**Films with (11-20) faces that contain nickel: density of states near the Fermi level and work function**

For 10 films with (11-20) faces that contain nickel, the density of states near the Fermi level and work function were calculated with PBE, using GPAW. The results are given in the following table.

<table>
<tr><th>crystal</th><th>crystal structure</th><th>film</th><th>DOS within 0.2 eV of the Fermi level (states/eV per atom)</th><th>work function (eV)</th></tr>
<tr><td>CoNi2IrSi6Ge2(11-20)</td><td>–</td><td>8 Å, Ir at the surface</td><td>0.369</td><td>4.9</td></tr>
<tr><td>Al3NiPt(11-20)</td><td>P3m1</td><td>4.1 Å</td><td>0.524</td><td>4.7</td></tr>
<tr><td>NiPdBiSb(11-20)</td><td>P3m1</td><td>4.1 Å</td><td>0.569</td><td>4.0</td></tr>
<tr><td>AlNi(11-20)</td><td>–</td><td>8 Å, Al at the surface</td><td>0.590</td><td>4.3</td></tr>
<tr><td>Al3CoNiAg(11-20)</td><td>P3m1</td><td>8.4 Å</td><td>0.606</td><td>4.7</td></tr>
<tr><td>Ni2Pd3Te5(11-20)</td><td>–</td><td>10 Å, Ni at the surface</td><td>0.606</td><td>4.6</td></tr>
<tr><td>Ni2AsI(11-20)</td><td>–</td><td>8 Å, I at the surface</td><td>0.626</td><td>4.6</td></tr>
<tr><td>Al2InNi3(11-20)</td><td>–</td><td>8 Å, In at the surface</td><td>0.714</td><td>4.2</td></tr>
<tr><td>Ni4As2ICl(11-20)</td><td>–</td><td>8 Å, Cl at the surface</td><td>0.777</td><td>5.2</td></tr>
<tr><td>NiRu(11-20)</td><td>R-3m</td><td>5.2 Å</td><td>2.169</td><td>4.6</td></tr>
</table>

The highest density of states near the Fermi level in the table is that of NiRu(11-20), at 2.169 states/eV per atom, and the lowest is that of CoNi2IrSi6Ge2(11-20), at 0.369 states/eV per atom. The values of the density of states near the Fermi level and of the work function appear unrelated in this table.